Using the unnamed code with r2SCAN, the Young's modulus and formation energy were calculated for 12 crystals of 5 elements, and the table below presents them side by side.

| crystal | structure | Young's modulus (GPa) | formation energy (eV/atom) |
|---|---|---|---|
| BaScBO3F2 | P-62c | 87 | −3.57 |
| BaTaAlPbO6 | F-43m | 261 | −2.86 |
| YAlGaInO6 | R3 | 230 | −2.73 |
| ScAlGaInO6 | R3 | 251 | −2.70 |
| BaSrAgSbO6 | I-4 | 118 | −1.90 |
| Ba2Fe2Se2Cl2O | I4/mmm | 56 | −1.72 |
| Sr2TiTaNi2As4 | C222 | 76 | −0.88 |
| NaLi2Lu3Rh3Sb3 | Imm2 | 137 | −0.81 |
| Na2LiLu3Rh3Sb3 | Imm2 | 128 | −0.73 |
| Ti2V2Si4As3P | I4mm | 268 | −0.56 |
| In4Cu4TeSe3S4 | P1 | 63 | −0.53 |
| GaIn2B3P3N3 | P31m | 231 | −0.33 |

In this table, the formation energy and the Young's modulus show no clear relation to each other. The two ends of the table in formation energy are GaIn2B3P3N3, with −0.33 eV/atom, and BaScBO3F2, with −3.57 eV/atom, the former having the highest formation energy and the latter the lowest formation energy.

It should be kept in mind that such calculations say nothing about whether every one of these crystals can be made. Some of them are known only on paper.